Crystals that contain antimony: maximum atomic spin moment, density of states near the Fermi level and formation energy

The maximum atomic spin moment, density of states near the Fermi level and formation energy given here for 8 crystals that contain antimony are calculated values (PBE, CP2K). Values of the mean atomic mass were obtained from the formula, not from the calculations.

```
crystal     structure  mean atomic mass (u)  max. spin moment of an atom (μB)  DOS within 0.2 eV of the Fermi level (states/eV per atom)  formation energy (eV/atom)
Fe2Cu2SbAs       P4mm                 72.58                              2.60                                                      0.413                       0.040
MnNi2Sb       Heusler                 73.52                              3.98                                                      0.583                      -0.090
Mn2NiCuSb2        R3m                 79.27                              4.62                                                      0.287                      -0.114
Mn2CoCuSb2        R3m                 79.31                              4.37                                                      0.290                      -0.044
CrSb        NiAs type                 86.88                              3.51                                                      0.506                       0.042
CrSb2          I4/mcm                 98.51                              2.73                                                      0.620                       0.201
Mn2NiAuSb2        R3m                101.51                              4.66                                                      0.205                      -0.145
Ni2WSb        Heusler                105.75                              0.90                                                      1.008                       0.477
```

Among the listed crystals, the maximum atomic spin moment is largest for Mn2NiAuSb2 (4.66 μB) and smallest for Ni2WSb (0.90 μB). With some exceptions, the crystals with a higher formation energy are those with a smaller maximum atomic spin moment. An exception is Mn2CoCuSb2: its formation energy is higher than that of MnNi2Sb (-0.044 eV/atom against -0.090 eV/atom), yet its maximum atomic spin moment is larger (4.37 μB against 3.98 μB). The mean maximum atomic spin moment is 4.41 μB over the 4 entries that contain manganese and 2.44 μB over all other entries. These results do not show that every listed crystal can be prepared. Some of the structures are hypothetical.